Below are 7 crystals of space group P3m1 that contain rhodium with their lattice parameter a and formation energy. The values come from calculations with PBE, run in SIESTA.

| crystal | a (Å) | formation energy (eV/atom) |
|---|---|---|
| Cu2AgRh | 2.72 | 0.15 |
| CoRh | 2.64 | 0.08 |
| Co2PtRh | 2.68 | 0.05 |
| PtRhRu2 | 2.74 | 0.03 |
| Cu2PtRh | 2.69 | 0.03 |
| PtRhMo2 | 2.78 | 0.02 |
| Al3CoRh | 4.12 | -0.61 |

Of these crystals, Al3CoRh has the largest lattice parameter a, at 4.12 Å. CoRh has the smallest lattice parameter a, at 2.64 Å. Most pairs of crystals follow one pattern. The one with the larger lattice parameter a has the lower formation energy. One exception is Cu2AgRh against Co2PtRh. Cu2AgRh has the larger lattice parameter a (2.72 Å against 2.68 Å), but its formation energy is higher: 0.15 eV/atom against 0.05 eV/atom.